# Formation energy and density of states near the Fermi level in a set of crystals of three elements

We calculated the formation energy and density of states near the Fermi level of 10 crystals of three elements with rev-vdW-DF2, using Quantum ESPRESSO. The table shows the results. The mean atomic mass was not calculated with the method above. It follows from the chemical formula.

```
crystal          formation energy (eV/atom)  mean atomic mass (u)  DOS within 0.2 eV of the Fermi level (states/eV per atom)
TaReTe4 (P-6m2)                       −0.03                 146.3                                                      0.812
PtTeSe (P3m1)                         −0.34                 133.9                                                      0.345
ZrWTe4 (P-6m2)                        −0.36                 130.9                                                      0.342
CdCu3S4 (P4mm)                        −0.11                  53.9                                                      0.337
MoPI (P6_3mc)                         −0.12                  84.6                                                      0.293
BSbP2 (P-3m1)                          0.05                  48.6                                                      0.273
Ti2SeS3 (P3m1)                        −1.41                  45.1                                                      0.198
GeSn4C5 (R3m)                          0.95                  60.8                                                      0.197
HfTiSe4 (P-3m1)                       −1.24                  90.4                                                      0.182
SnPbH8 (Amm2)                          0.17                  33.4                                                      0.154
```

TaReTe4 has the highest density of states near the Fermi level in the table, 0.812 states/eV per atom, and SnPbH8 has the lowest, 0.154 states/eV per atom. Crystals with a higher density of states near the Fermi level mostly have a higher mean atomic mass as well. CdCu3S4 goes against this tendency: its density of states near the Fermi level is higher than that of HfTiSe4 (0.337 states/eV per atom against 0.182 states/eV per atom), yet its mean atomic mass is lower (53.9 u against 90.4 u). On average, the density of states near the Fermi level is 0.500 states/eV per atom for the 3 crystals that contain tellurium and 0.233 states/eV per atom for the rest. With a density of states near the Fermi level of 0.342 states/eV per atom, ZrWTe4 is very close to CdCu3S4 (0.337 states/eV per atom), but its mean atomic mass of 130.9 u differs clearly from the 53.9 u of CdCu3S4.